The table below lists the Debye temperature and Poisson's ratio of 7 crystals of space group Amm2, calculated with PET-OMat-S in UPET 0.3.1.

<table>
<tr><th>crystal</th><th>elastic Debye temperature (K)</th><th>Poisson's ratio</th></tr>
<tr><td>Cd3CoSe2S2</td><td>212.93</td><td>0.345</td></tr>
<tr><td>Ti3Ta2VN6</td><td>614.95</td><td>0.290</td></tr>
<tr><td>Ti3CoPd2Ge3</td><td>384.39</td><td>0.316</td></tr>
<tr><td>Ge3Pb4C</td><td>156.42</td><td>0.335</td></tr>
<tr><td>GaCu4Ag2Sn</td><td>241.37</td><td>0.366</td></tr>
<tr><td>Hf3Ti2NbN6</td><td>535.38</td><td>0.282</td></tr>
<tr><td>IrRu5WMo</td><td>429.30</td><td>0.285</td></tr>
</table>

- Across the table, Poisson's ratio and Debye temperature tend to move in opposite directions: where the Poisson's ratio is higher, the Debye temperature is mostly lower.
- This does not hold for GaCu4Ag2Sn and Ge3Pb4C. The Poisson's ratio of GaCu4Ag2Sn is higher (0.366 against 0.335), while its Debye temperature is higher (241.37 K against 156.42 K).
- Taking only the 3 crystals that contain titanium, the mean Poisson's ratio comes to 0.296. The remaining crystals give 0.333.